### Lattice parameter a and elastic constant C12 for a set of crystals of the CsCl type

Below you will find 6 crystals of the CsCl type, together with their lattice parameter a and elastic constant C12. These numbers were calculated using SevenNet and SevenNet-0.

| crystal | a (Å) | C12 (GPa) |
|---|---|---|
| InPd | 3.31 | 115.7 |
| ZnAg | 3.19 | 90.0 |
| ScAl | 3.38 | 85.8 |
| CaPd | 3.53 | 49.6 |
| LaZn | 3.76 | 43.0 |
| BaZn | 4.12 | 13.1 |

Broadly speaking, where the elastic constant C12 is higher, the lattice parameter a is smaller. Compared with ZnAg, InPd has the higher elastic constant C12 (115.7 GPa against 90.0 GPa), yet its lattice parameter a of 3.31 Å is larger than the 3.19 Å of ZnAg.